For 9 crystals that contain molybdenum, the shear modulus, volume per atom and transverse speed of sound were calculated with MACE-MPA-0. The calculations were done in MACE. The table shows the results. Unlike the other values, the mean atomic mass is not a result of the calculations. It is taken from the formula.

```
crystal	structure	shear modulus (GPa)	volume per atom (Å³)	transverse speed of sound (km/s)	mean atomic mass (u)
V3Al2MoN2	P3m1	94.1	11.857	4.030	41
CrMoCN	Cm	90.2	9.385	3.424	43
ReW6Mo	P-4m2	89.8	16.079	2.240	173
Zr3Ru2MoSi3	Amm2	92.4	16.291	3.527	73
Cr3Mo	Fm-3m	110.9	12.957	3.706	63
NbCrMo	P3m1	62.3	15.139	2.659	80
MoSiGe	Pmn2_1	119.2	15.114	4.068	66
Ta2MoN3	R32	143.2	10.618	3.316	83
Ni4WMo3	P-6m2	43.1	13.338	1.979	88
```

Ta2MoN3 has a shear modulus of 143.2 GPa. This is the highest shear modulus in the table. Ni4WMo3 has the lowest shear modulus, at 43.1 GPa. Crystals with a higher shear modulus tend to have a higher transverse speed of sound as well. This is a general trend and not a strict rule. Comparing Ta2MoN3 and V3Al2MoN2 shows an exception. The shear modulus is higher for Ta2MoN3 (143.2 GPa) than for V3Al2MoN2 (94.1 GPa). The transverse speed of sound, however, is lower for Ta2MoN3 (3.316 km/s) than for V3Al2MoN2 (4.030 km/s). Compare CrMoCN and ReW6Mo. Their shear modulus is almost the same, 90.2 GPa and 89.8 GPa. Their transverse speed of sound is not, with 3.424 km/s for CrMoCN and 2.240 km/s for ReW6Mo. Some of these crystals exist only on paper. Calculations like ours cannot show whether all of them can be made.